## Computed net spin moment per atom and band gap on the k-point mesh for a set of crystals that contain barium

The following table reports calculated net spin moment per atom and band gap on the k-point mesh for 10 crystals that contain barium. The calculations were made with r2SCAN, and VASP 6.6.1 was used throughout. All structures used here were first relaxed with PBE+U. A gap below 0.1 eV counts as zero.

| crystal | net moment per atom (μB) | gap on the k-point mesh (eV) |
|---|---|---|
| Ba4Cr6WO16 (Fmm2) | 0.000 | 0.6 |
| Ba2MnGaO5 (Ima2) | 0.444 | 0.0 |
| BaMg2V2O8 (R-3) | 0.001 | 3.8 |
| Ba3ScNiO6 (R-3c) | 0.091 | 0.0 |
| BaMn2B2O6 (I4/mcm) | 0.000 | 0.9 |
| Ba5Ni4CO13 (Pm) | 0.176 | 0.0 |
| Ba3NiRuO7 (I4mm) | 0.293 | 0.0 |
| BaNb2Ni2O9 (Cmc2_1) | 0.209 | 0.0 |
| BaFeF4 (Cmc2_1) | 0.000 | 1.3 |
| Ba3CaMn4F16 (Cm) | 0.000 | 2.9 |

In general, a larger band gap on the k-point mesh is accompanied by a smaller net spin moment per atom, though the relation is not strict. An exception is found in BaMg2V2O8 and Ba4Cr6WO16. The band gap on the k-point mesh of BaMg2V2O8 is larger (3.8 eV against 0.6 eV), but its net spin moment per atom, at 0.001 μB, is larger than that of Ba4Cr6WO16, at 0.000 μB.